### Calculated values of mean nearest-neighbour distance, lattice parameter c and Fermi velocity for crystals of the CdI2 type that contain copper

We calculated the mean nearest-neighbour distance, lattice parameter c and Fermi velocity of 9 crystals of the CdI2 type that contain copper with PBE, using VASP 6.6.1, and collect the results in the table below.

```
crystal	mean nearest-neighbour distance (Å)	c (Å)	mean Fermi velocity (×10⁵ m/s)
Co2Cu	2.45	6.2140	3.9
Cu2Au	2.60	6.4289	10.7
Cu2Pt	2.59	6.3934	8.1
Ga2Cu	2.58	6.0707	10.5
Ni2Cu	2.49	6.1783	2.4
CoCu2	2.52	6.3396	4.0
InCu2	2.63	6.3142	10.1
In2Cu	2.75	6.4823	11.0
LiCu2	2.59	6.4189	9.3
```

The mean nearest-neighbour distance ranges from 2.45 Å for Co2Cu to 2.75 Å for In2Cu. The Fermi velocity and the mean nearest-neighbour distance are positively correlated: where the Fermi velocity is higher, the mean nearest-neighbour distance is usually larger too. This trend is not without exceptions. Ga2Cu has a higher Fermi velocity than Cu2Pt (10.5 ×10⁵ m/s against 8.1 ×10⁵ m/s), yet its mean nearest-neighbour distance is smaller (2.58 Å against 2.59 Å).